# A table of band gap and electron affinity for films with (010) faces

For 9 films with (010) faces, the band gap and electron affinity were calculated with PW91 in VASP, and the table gathers the results. The atomic positions and cell shapes were taken from PBE relaxations done beforehand.

```
crystal,crystal structure,film,band gap (eV),electron affinity (eV)
GeSe2(010),Fdd2,22.1 Å,1.1,4.7
Al3SbAs2(010),Imm2,12.5 Å,0.6,4.3
Mg2ZnSi3N6(010),Cm,4.6 Å,1.1,4.0
CsPbBr3(010),Pnma,9.3 Å,3.3,2.8
ZnAs(010),Pbca,3.7 Å,1.1,3.7
Ta2O5(010),Cmmm,13.1 Å,0.9,4.7
CuBiTeSe(010),Pmc2_1,13.1 Å,0.2,4.5
Ba2LaNbO6(010),C2/m,9.2 Å,2.0,3.0
Ag2O3(010),Fdd2,13.0 Å,0.2,6.5
```

Where the electron affinity is larger, the band gap is usually smaller. The rule does not hold for every pair. GeSe2(010) has a larger electron affinity than Al3SbAs2(010) (4.7 eV against 4.3 eV), yet a larger band gap (1.1 eV against 0.6 eV).